# Films that contain silicon: density of states near the Fermi level and work function from calculation

For each of 7 films that contain silicon, the following table gives the density of states near the Fermi level and work function as calculated with PBE in VASP.

```
crystal            crystal structure                     film  DOS within 0.2 eV of the Fermi level (states/eV per atom)  work function (eV)
Ti5Al3Si2(110)                     –  10 Å, Si at the surface                                                       0.84               3.671
Zr3TiRuW2Si2(010)                  –  12 Å, Ti at the surface                                                       0.90               3.624
Ni3PdSi4(010)                 P2_1/m                    8.5 Å                                                       0.39               4.728
Mo5Si2C3(11-20)                    –   7 Å, Si at the surface                                                       0.61               4.728
CoRuSi2(100)                       –   9 Å, Ru at the surface                                                       0.50               4.402
HfSi(001)                          –   8 Å, Hf at the surface                                                       0.76               4.026
CaSiGe(11-20)                    R3m                    5.9 Å                                                       0.76               3.571
```

Crystals with a larger work function tend to have a lower density of states near the Fermi level. One deviation concerns Ti5Al3Si2(110) and CaSiGe(11-20), where the work function is larger for Ti5Al3Si2(110) (3.671 eV, compared with 3.571 eV for CaSiGe(11-20)) but the density of states near the Fermi level of Ti5Al3Si2(110) (0.84 states/eV per atom) is higher than that of CaSiGe(11-20) (0.76 states/eV per atom). With 0.90 states/eV per atom, Zr3TiRuW2Si2(010) shows the highest density of states near the Fermi level in the table, while the lowest density of states near the Fermi level, 0.39 states/eV per atom, belongs to Ni3PdSi4(010).